# Mean nearest-neighbour distance and density of states near the Fermi level calculated for crystals of space group P-3m1

Using VASP 6.6.1, we computed the mean nearest-neighbour distance and density of states near the Fermi level of 12 crystals of space group P-3m1 at the SCAN level. The results are listed in the table.

```
crystal	mean nearest-neighbour distance (Å)	DOS within 0.2 eV of the Fermi level (states/eV per atom)
TaVC	2.1065	0.342
Al3Ni2	2.4155	0.248
Pt3Si2	2.4364	0.345
Al3Pt2	2.5052	0.166
NiCu2Ag	2.5102	0.478
Al3Pd2	2.5180	0.214
YAl2Si2	2.5843	0.305
GeSn	2.6045	0.034
CaAl2Si2	2.6054	0.094
Ga3Ag2	2.6286	0.345
In4Au3Sn2	2.8162	0.296
Cd3Te2Se	2.9425	0.313
```

Of all entries, the density of states near the Fermi level is highest for NiCu2Ag, at 0.478 states/eV per atom, and lowest for GeSn, at 0.034 states/eV per atom. The density of states near the Fermi level does not follow the mean nearest-neighbour distance in any clear way across the table. Although the mean nearest-neighbour distance is almost identical for GeSn (2.6045 Å) and Ga3Ag2 (2.6286 Å), the density of states near the Fermi level differs markedly, at 0.034 states/eV per atom and 0.345 states/eV per atom, respectively. Along the series Al3Ni2 0.248 states/eV per atom, Al3Pd2 0.214 states/eV per atom, Al3Pt2 0.166 states/eV per atom, in which a single element is replaced by the next member down its group, the density of states near the Fermi level decreases at every step.